**Computed minimum direct gaps of crystals with the half-Heusler structure**

Below you will find minimum direct gaps of 8 crystals with the half-Heusler structure. The numbers come from TASK calculations run in GPAW. Structural relaxation was done separately and earlier, with r2SCAN. Mean atomic mass is listed for reference only. It comes from the formula, not from the calculations.

| crystal | mean atomic mass (u) | minimum direct gap (eV) |
|---|---|---|
| YPtSb | 135 | 0.54 |
| HfRuTe | 136 | 0.86 |
| YNiBi | 119 | 1.09 |
| TiPdSn | 91 | 1.34 |
| ZrRuTe | 107 | 1.87 |
| HfPdSn | 135 | 1.87 |
| LiZnAs | 49 | 1.93 |
| TiRuTe | 92 | 2.04 |

Sorting by minimum direct gap mostly sorts by mean atomic mass in reverse: crystals with a larger minimum direct gap generally show a lower mean atomic mass. Compare ZrRuTe with TiPdSn: ZrRuTe has the larger minimum direct gap, 1.87 eV against 1.34 eV, and still its mean atomic mass is higher, 107 u against 91 u. The minimum direct gap is largest for TiRuTe, at 2.04 eV, and smallest for YPtSb, at 0.54 eV.